# Calculated surface energy and mean nearest-neighbour distance for films that contain tin

The table lists the surface energy and mean nearest-neighbour distance of 11 films that contain tin, all calculated with PBEsol in Quantum ESPRESSO.

| crystal | crystal structure | film | surface energy (J/m²) | mean nearest-neighbour distance (Å) |
|---|---|---|---|---|
| Fe3Sn(0001) | P6_3/mmc | 8.5 Å | 1.7 | 2.5076 |
| CoCuSn2(10-10) | P-3m1 | 10.3 Å | 1.2 | 2.5189 |
| LaSn2(100) | Cmmm | 9.1 Å | 0.9 | 3.0851 |
| KSnAs(10-10) | P6_3mc | 14.2 Å | 0.6 | 2.8740 |
| GeSn2Pb3(010) | Imm2 | 13.9 Å | 0.5 | 2.7951 |
| SnPb2Te2Se(11-20) | P-3m1 | 6.6 Å | 0.5 | 3.0134 |
| TlSn2SbO6(010) | Amm2 | 5.8 Å | 0.5 | 2.0201 |
| Cu2SnS3(010) | Cc | 17.1 Å | 0.5 | 2.2800 |
| Ba2Sn(010) | Pnma | 5.5 Å | 0.4 | 3.4080 |
| GeSn4Te4Se(11-20) | R3m | 6.5 Å | 0.4 | 2.7754 |
| SnPb4Te3S2(11-20) | R-3m | 8.8 Å | 0.3 | 2.8587 |

The surface energy and the mean nearest-neighbour distance show no evident connection here. The mean nearest-neighbour distance ranges from 2.0201 Å for TlSn2SbO6(010) to 3.4080 Å for Ba2Sn(010).